Below are the calculated densities of states at the Fermi level of 6 crystals that contain carbon. The calculations used PBE as implemented in FLEUR. All crystals were first relaxed with LDA, and the calculations were then performed on the relaxed structures. The mean atomic mass in the table comes from the formula of each crystal rather than from the calculations.

```
crystal            mean atomic mass (u)  DOS at the Fermi level (states/eV per atom)
Si2GeC (P3m1)                        35                                        0.257
Y6AlPbC2 (P4/mmm)                    79                                        0.311
Y6SiPbC2 (P4/mmm)                    79                                        0.424
Y6InPbC2 (P4/mmm)                    88                                        0.324
Y6GaPbC2 (P4/mmm)                    83                                        0.316
Ta2GeC (P3m1)                       112                                        0.576
```

Crystals with a higher mean atomic mass tend to have a higher density of states at the Fermi level as well, though not in every case. The comparison of Y6GaPbC2 with Y6SiPbC2 runs against the tendency: the mean atomic mass of Y6GaPbC2 is higher (83 u against 79 u), whereas its density of states at the Fermi level is lower (0.316 states/eV per atom against 0.424 states/eV per atom). Within the series Y6AlPbC2 0.311 states/eV per atom, Y6GaPbC2 0.316 states/eV per atom, Y6InPbC2 0.324 states/eV per atom, where one element is replaced by the next one down its group, the density of states at the Fermi level increases every time.